# Maximum gap near the Fermi level and substitution energy across nitrogen-doped crystals

Listed here are 9 nitrogen-doped crystals together with their maximum gap near the Fermi level and substitution energy, each obtained from a PBE+D3(BJ) calculation in VASP.

| crystal | crystal structure | defect | max. gap near the Fermi level (eV) | substitution energy (eV) |
|---|---|---|---|---|
| BiSbTe2S | R3m | N-doped, cell of 35 atoms | 0.2 | 3.030 |
| PtSn2S6 | P-3m1 | N-doped, cell of 36 atoms | 0.4 | 3.405 |
| TiSnS4 | P-3m1 | N-doped, −0.8% biaxial strain in the (0001) plane, cell of 24 atoms | 0.5 | 1.577 |
| GaInTeSe | R3m | N-doped, +1% biaxial strain in the (0001) plane, cell of 28 atoms | 0.5 | 2.480 |
| SnS2 | CdI2 type | N-doped, +1.6% biaxial strain in the (0001) plane, cell of 27 atoms | 0.6 | 3.007 |
| ZrHf2Se4S2 | Cm | N-doped, cell of 27 atoms | 0.6 | 0.747 |
| Ge2CO2 | I-4m2 | N-doped, −0.5% biaxial strain in the (001) plane, cell of 25 atoms | 0.9 | 4.023 |
| CrO3 | Ama2 | N-doped, cell of 32 atoms | 1.0 | 4.221 |
| HfS2 | CdI2 type | N-doped, +1.6% biaxial strain in the (0001) plane, cell of 27 atoms | 1.1 | 1.605 |

The largest maximum gap near the Fermi level in the set belongs to N-doped HfS2 (1.1 eV), and the smallest belongs to N-doped BiSbTe2S (0.2 eV). Within this table there is no discernible connection between the maximum gap near the Fermi level and the substitution energy.

The defects are neutral, and their energies refer to atoms exchanged with the pure elements.